For 16 films that contain antimony, the band gap and mean nearest-neighbour distance were calculated with LDA in the unnamed code. The values are collected in the following table.

\begin{tabular}{lrrrr}
\hline
crystal & crystal structure & film & band gap (eV) & mean nearest-neighbour distance (Å) \\
\hline
Ni3Sn2Sb2(001) & C2/m & 10.1 Å & 0.0 & 2.50 \\
Ga2SbN(110) & – & 9 Å, N at the surface & 0.0 & 2.16 \\
InSb(110) & – & 14 Å, Sb at the surface & 0.5 & 2.78 \\
In3Sb2As(110) & – & 14 Å, As at the surface & 0.4 & 2.71 \\
Ta10Sb2As3P5(010) & – & 8 Å, Sb at the surface & 0.0 & 2.53 \\
GaSb(11-20) & wurtzite & 12.8 Å & 0.6 & 2.60 \\
In3Sb2P(110) & – & 14 Å, P at the surface & 0.3 & 2.67 \\
Li3Sb(11-20) & P6\_3/mmc & 4.6 Å & 0.8 & 2.63 \\
K3Sb(110) & Fm-3m & 8.7 Å & 0.2 & 3.38 \\
ZnSb2(001) & Pa-3 & 9.8 Å & 0.0 & 2.65 \\
In3Sb2N(110) & – & 14 Å, N at the surface & 0.0 & 2.49 \\
Ga2SbAs(11-20) & – & 8 Å, As at the surface & 1.1 & 2.46 \\
GaInSbAs(11-20) & R3m & 8.5 Å & 0.7 & 2.54 \\
Al2InBSb4(11-20) & R3m & 4.2 Å & 1.2 & 2.46 \\
Al3Sb2(111) & – & 12 Å, Sb at the surface & 0.0 & 2.85 \\
Ga2SbP(11-20) & – & 8 Å, P at the surface & 1.2 & 2.39 \\
\hline
\end{tabular}

The mean nearest-neighbour distance and the band gap show no clear relation in this table. The band gap of Ni3Sn2Sb2(001) is 0.0 eV and that of Al2InBSb4(11-20) is 1.2 eV, a clear difference, even though their mean nearest-neighbour distance is nearly equal at 2.50 Å and 2.46 Å.